For 12 films that contain nitrogen we computed the electron affinity, minimum direct gap and ionisation energy at the LAK level in VASP. The results are given in the following table. The crystal structures used here had been relaxed beforehand with PBE.

| crystal | crystal structure | film | electron affinity (eV) | minimum direct gap (eV) | ionisation energy (eV) |
|---|---|---|---|---|---|
| Y2Sc3N5(001) | – | 11 Å, Y at the surface | 1.9 | 0.6 | 2.504 |
| MgSiN2(010) | Pna2_1 | 9.7 Å | 2.3 | 3.6 | 5.740 |
| LuSc2N3(010) | Immm | 6.9 Å | 2.9 | 0.7 | 3.602 |
| AlB3N4(11-20) | P3m1 | 6.8 Å | 2.9 | 2.6 | 5.583 |
| AlB2N3(100) | Imm2 | 6.8 Å | 3.0 | 3.0 | 5.782 |
| ScN(001) | rock salt | 9.0 Å | 3.1 | 0.7 | 3.795 |
| Al2PN(11-20) | P3m1 | 8.7 Å | 3.6 | 1.8 | 5.372 |
| Si3N4(0001) | P6_3/m | 7.3 Å | 3.6 | 2.4 | 6.016 |
| In2PN(11-20) | P3m1 | 3.9 Å | 3.7 | 2.0 | 5.575 |
| GaN(110) | zinc blende | 6.4 Å | 4.1 | 2.1 | 6.028 |
| NbNO(110) | I4_1md | 8.4 Å | 4.4 | 2.2 | 6.556 |
| B2PN(11-20) | R3m | 7.3 Å | 4.5 | 1.4 | 5.255 |

Of all the crystals listed, MgSiN2(010) has the largest minimum direct gap at 3.6 eV, while Y2Sc3N5(001) has the smallest at 0.6 eV. The minimum direct gap and the ionisation energy mostly move together here. A crystal with a larger minimum direct gap usually also has a higher ionisation energy. One exception is MgSiN2(010) compared with NbNO(110): MgSiN2(010) has the larger minimum direct gap of the two (3.6 eV against 2.2 eV), yet its ionisation energy is lower (5.740 eV against 6.556 eV). The same happens with AlB3N4(11-20) and GaN(110). The minimum direct gap of AlB3N4(11-20), at 2.6 eV, is larger than the 2.1 eV of GaN(110), but the ionisation energy of AlB3N4(11-20) is lower, at 5.583 eV against 6.028 eV.